Density and mean nearest-neighbour distance for a set of crystals of space group R-3m

For 12 crystals of space group R-3m, the density and mean nearest-neighbour distance were calculated with PET-OMat-S in UPET and collected in the table below. The mean atomic mass was worked out from the formula and was not part of the computed results.

| crystal | density (g/cm³) | mean atomic mass (u) | mean nearest-neighbour distance (Å) |
|---|---|---|---|
| Ag3Au3Sn2 | 12.022 | 144 | 2.89 |
| MgPb | 7.133 | 116 | 3.21 |
| BeAu | 12.479 | 103 | 2.50 |
| Hf2PN | 11.363 | 100 | 2.38 |
| Nb6Co7 | 8.999 | 75 | 2.54 |
| AlCuSe2 | 4.580 | 62 | 2.35 |
| Ba3Mn2O8 | 5.108 | 50 | 1.94 |
| Ge3Sn3N8 | 6.826 | 49 | 2.00 |
| ZrNbO4 | 6.276 | 41 | 2.19 |
| Al | 1.886 | 27 | 2.63 |
| NaScO2 | 3.451 | 25 | 2.23 |
| VB2 | 4.794 | 24 | 1.88 |

A larger mean nearest-neighbour distance tended to go with a higher mean atomic mass in this table. An example that did not follow was Al against AlCuSe2. The mean nearest-neighbour distance was 2.63 Å for Al and 2.35 Å for AlCuSe2, yet the mean atomic mass of Al (27 u) was lower than that of AlCuSe2 (62 u). Another exception was found for NaScO2, which had a larger mean nearest-neighbour distance than Ba3Mn2O8 (2.23 Å and 1.94 Å) but a mean atomic mass that was lower (25 u and 50 u). The largest mean nearest-neighbour distance in the table belonged to MgPb (3.21 Å), the smallest to VB2 (1.88 Å).